**Crystals of space group Imm2: effective hole mass, effective electron mass and density**

I calculated the effective hole mass, effective electron mass and density of 11 crystals of space group Imm2 with r2SCAN in VASP, and the results are in the table below.

```
crystal	hole mass (mₑ)	electron mass (mₑ)	density (g/cm³)
AlGa4Sb5	0.09	0.039	5.2
MgZn2Te3	0.30	0.145	4.9
Al2GaSb2As	0.16	0.169	4.5
Ga3Sb2As5	0.35	0.186	5.0
YAlInN3	0.51	0.191	6.3
YAlGaN3	0.48	0.223	5.7
AlB2As3	0.24	0.346	4.6
Al2GaB2As5	0.25	0.349	4.6
YSc2AlInN5	0.46	0.352	5.5
Y3AlInN5	0.52	0.359	6.0
Zr2SiGeO8	1.75	0.547	5.3
```

YAlInN3 has the highest density in the table, 6.3 g/cm³, and Al2GaSb2As the lowest, 4.5 g/cm³. On the whole, the density tends to be higher where the effective hole mass is larger. This does not hold for Al2GaB2As5 and AlGa4Sb5. Although Al2GaB2As5 has a larger effective hole mass, 0.25 mₑ against 0.09 mₑ, its density of 4.6 g/cm³ is lower than the 5.2 g/cm³ of AlGa4Sb5. On average, the density is 5.9 g/cm³ for the 4 crystals that contain yttrium and 4.9 g/cm³ for the remaining ones.